# On the minimum direct gaps of crystals of two elements

Calculations with LDA in Elk 10.4.9 provide the minimum direct gaps of the 13 crystals of two elements gathered in the table below. The crystal structures used here had been relaxed beforehand with r2SCAN. Of the quantities in the table, only the mean atomic mass is not a calculated result, being given by the formula of each crystal.

```
crystal             mean atomic mass (u)  minimum direct gap (eV)
SiSn (zinc blende)                 73.40                    0.408
SnS2 (Fd-3m)                       60.94                    1.091
MgO (rock salt)                    20.15                    4.711
Rb3Sb (Fm-3m)                      94.54                    0.460
TiO2 (rutile)                      26.62                    1.786
Bi2O3 (P-3m1)                      93.19                    1.573
CaF2 (Pmc2_1)                      26.02                    6.420
BaH2 (fluorite)                    46.45                    1.747
MgSe (zinc blende)                 51.64                    2.400
SiGe (P3m1)                        50.36                    0.596
Cu2Se (Pn-3m)                      68.69                    1.556
Ca3P2 (P-3m1)                      36.44                    1.863
Li3Bi (Fm-3m)                      57.45                    1.036
```

The minimum direct gaps range from 0.408 eV for SiSn up to 6.420 eV for CaF2. A tendency can be seen between the two properties, in that a larger minimum direct gap usually comes with a lower mean atomic mass. A departure from this tendency is seen for Bi2O3 and SiGe. Of the two, Bi2O3 has the larger minimum direct gap, 1.573 eV compared with 0.596 eV, whereas its mean atomic mass, 93.19 u, is higher than the 50.36 u of SiGe.